Results: distance to the site's neighbours and change in volume per atom for point defects in crystals that contain zirconium

Below are the distance to the site's neighbours and change in volume per atom for 12 point defects in crystals that contain zirconium. All values are my own calculations, done with PBE+D3(BJ) in VASP 6.6.1.

| crystal | crystal structure | defect | mean distance to neighbours (Å) | change in volume (%) |
|---|---|---|---|---|
| ZrPtS4 | P3m1 | 25% Cl | 2.64 | -0.482 |
| ZrSnS4 | P-3m1 | Cl-doped, cell of 36 atoms | 2.75 | 0.743 |
| ZrBr3 | P6_3/mcm | 5.56% I | 2.88 | 2.008 |
| ZrHf3Se8 | P2/m | P-doped, cell of 24 atoms | 2.55 | -1.934 |
| ZrSnSe3S | P3m1 | P-doped, cell of 24 atoms | 2.58 | -2.164 |
| ZrHfSe3S3 | Pm | As-doped, cell of 32 atoms | 2.84 | -0.865 |
| ZrHfSe4 | P-3m1 | S-doped, cell of 36 atoms | 2.54 | -0.418 |
| ZrTiSe2S2 | P3m1 | 12.5% As | 2.61 | -1.383 |
| ZrS2 | CdI2 type | Nb-doped, cell of 27 atoms | 2.48 | -2.270 |
| ZrCl4 | P2/c | S-doped, cell of 30 atoms | 2.60 | -0.355 |
| ZrTe2 | CdI2 type | Br-doped, −0.75% biaxial strain in the (0001) plane, cell of 27 atoms | 2.80 | 0.231 |
| Zr2TeS3 | P3m1 | I-doped, +3% biaxial strain in the (0001) plane, cell of 24 atoms | 3.04 | 4.184 |

- On the whole, the change in volume per atom is larger where the distance to the site's neighbours is larger.
- I note As-doped ZrHfSe3S3 against S-doped ZrCl4 as an exception: the distance to the site's neighbours is 2.84 Å vs. 2.60 Å, so the distance to the site's neighbours of As-doped ZrHfSe3S3 is larger, while its change in volume per atom, -0.865 %, is smaller than the -0.355 % I get for S-doped ZrCl4.
- I-doped Zr2TeS3 has the largest change in volume per atom in the table, 4.184 %, and Nb-doped ZrS2 has the smallest change in volume per atom, -2.270 %.
- Averaged over the 5 crystals that contain selenium, the change in volume per atom is -1.353 %. For the rest it is 0.580 %.